# Calculated formation energy, volume per atom and net spin moment per atom of crystals of space group P6_3/mcm that contain gallium

Below are 12 crystals of space group P6_3/mcm that contain gallium with their formation energy, volume per atom and net spin moment per atom, as calculated using VASP 6.6.1 with PBE. The column for mean atomic mass follows from each formula and is not an output of the calculations.

| crystal | formation energy (eV/atom) | volume per atom (Å³) | net moment per atom (μB) | mean atomic mass (u) |
|---|---|---|---|---|
| Mn5Ga3B | −0.115 | 12.42 | 1.304 | 55.0 |
| V2Mn3Ga3 | −0.018 | 14.65 | 0.940 | 59.5 |
| Ti2Cr3Ga3Au | −0.054 | 15.56 | 0.852 | 73.1 |
| Cr5Ga3Ag | 0.215 | 14.28 | 0.635 | 64.1 |
| Hf3Mn2Ga3 | −0.333 | 16.93 | 0.551 | 106.8 |
| Ti2V3Ga3 | −0.146 | 15.21 | 0.108 | 57.2 |
| Hf3V2Ga3 | −0.399 | 17.22 | 0.007 | 105.8 |
| Zr3V2GaSn3 | −0.386 | 19.51 | 0.000 | 89.0 |
| Hf3Cr2Ga3 | −0.285 | 16.80 | 0.000 | 106.1 |
| V5AlGa3 | −0.156 | 14.17 | 0.000 | 54.5 |
| Hf2Ti3GaNi3 | −0.233 | 16.04 | 0.000 | 82.9 |
| Zr5Ga3Co | −0.468 | 19.15 | 0.000 | 80.5 |

Of all entries, Zr3V2GaSn3 has the largest volume per atom at 19.51 Å³, while Mn5Ga3B has the smallest at 12.42 Å³. Where volume per atom is larger, formation energy is usually lower.

Compare Ti2Cr3Ga3Au with V5AlGa3. The volume per atom of Ti2Cr3Ga3Au is larger (15.56 Å³ against 14.17 Å³), yet its formation energy (−0.054 eV/atom) is higher than that of V5AlGa3 (−0.156 eV/atom). Another departure from the trend involves V2Mn3Ga3 and Mn5Ga3B. Although the volume per atom of V2Mn3Ga3 is larger (14.65 Å³ versus 12.42 Å³), its formation energy of −0.018 eV/atom is higher than the value of −0.115 eV/atom for Mn5Ga3B. With a volume per atom of 14.28 Å³ for Cr5Ga3Ag and 14.17 Å³ for V5AlGa3, the two are close in volume per atom. Their formation energies, 0.215 eV/atom and −0.156 eV/atom, are not.

Expect slightly larger volumes than measured from PBE, and correspondingly slightly low densities.